**Films with (110) faces: electron affinity, band gap and ionisation energy**

These are my PBEsol results from VASP for 8 films with (110) faces, listing the electron affinity, band gap and ionisation energy of each. All geometries had been relaxed with LDA before I ran these calculations.

| crystal | crystal structure | film | electron affinity (eV) | band gap (eV) | ionisation energy (eV) |
|---|---|---|---|---|---|
| GaAs(110) | Pa-3 | 12.2 Å | 4.382 | 0.2 | 4.60 |
| ZnGeAs2(110) | – | 8 Å, As at the surface | 4.582 | 0.3 | 4.90 |
| Zn2Ge2As3P(110) | – | 8 Å, P at the surface | 4.649 | 0.4 | 5.04 |
| AlAgTe2(110) | I-42d | 11.0 Å | 4.009 | 1.4 | 5.38 |
| ZrO2(110) | I4_1/amd | 7.0 Å | 2.501 | 3.3 | 5.83 |
| RbKCl2(110) | P4/mmm | 6.3 Å | 1.108 | 4.9 | 6.01 |
| SrF2(110) | fluorite | 8.0 Å | 0.860 | 5.7 | 6.55 |
| TiO2(110) | rutile | 12.9 Å | 5.301 | 2.1 | 7.38 |

I see a tendency for a larger band gap to come with a higher ionisation energy, with a few entries that don't follow it. One case that doesn't fit is RbKCl2(110) compared with TiO2(110). The band gap of RbKCl2(110) is 4.9 eV and that of TiO2(110) is 2.1 eV, but the ionisation energy of RbKCl2(110) (6.01 eV) is lower than the 7.38 eV of TiO2(110). The band gap ranges from 0.2 eV for GaAs(110) up to 5.7 eV for SrF2(110).